Here we look at 10 point defects in crystals that contain tungsten. Their distance to the site's neighbours and change in volume per atom were calculated with SevenNet-l3i5, using SevenNet 0.13.0, and are collected in the table.

```
crystal    crystal structure                                             defect  mean distance to neighbours (Å)  change in volume (%)
BaCaW2O8                 I-4                          Y-doped, cell of 48 atoms                           2.4564                -1.131
ReWO6                 P4/mbm                          V-doped, cell of 32 atoms                           1.9091                -0.623
Zr3TiWC5                 R3m                                           16.7% Hf                           2.3078                -0.436
W2SiGeO8                Cmmm                                            6.25% N                           1.7751                -0.144
Co6WMo                 P-6m2                                           5.56% Ni                           2.5519                -0.115
WMo3                  P4/mmm  12.5% Nb, +1.5% biaxial strain in the (001) plane                           2.7911                 0.285
WMo                     C2/m                         Ta-doped, cell of 24 atoms                           2.7865                 0.335
W3MoSi8                 P2/m                         Ta-doped, cell of 24 atoms                           2.6584                 0.825
Nb3W2C2N3               P3m1                                              25% B                           2.3138                 0.862
Ti2W2SiC3              P-3m1                                             25% Nb                           2.2673                 1.347
```

If we sort the crystals by distance to the site's neighbours, the change in volume per atom goes up and down without a clear pattern. Compare Zr3TiWC5 with 16.7% Hf with Nb3W2C2N3 with 25% B. Their distances to the site's neighbours are almost equal, 2.3078 Å and 2.3138 Å, while their changes in volume per atom differ clearly: -0.436 % against 0.862 %.